For 6 crystals that contain niobium I calculated the transverse speed of sound and volume per atom with r2SCAN, using VASP. The results are in the table.

```
crystal                transverse speed of sound (km/s)  volume per atom (Å³)
NbAg3S4 (P-43m)                                   1.694                 27.61
Nb6SiPb (Pm-3)                                    2.630                 18.15
NbW2 (cubic Laves)                                2.395                 17.47
TaNbP2 (Imm2)                                     3.675                 15.84
NbCoGe (half-Heusler)                             3.642                 15.17
Nb4Co4Si3Ge (P-43m)                               4.021                 14.75
```

In terms of transverse speed of sound, Nb4Co4Si3Ge was at the top with 4.021 km/s and NbAg3S4 at the bottom with 1.694 km/s. Crystals with a larger volume per atom mostly had a lower transverse speed of sound. Nb6SiPb and NbW2 did not fit this. The volume per atom of Nb6SiPb was larger (18.15 Å³ against 17.47 Å³), but its transverse speed of sound was higher, 2.630 km/s against 2.395 km/s.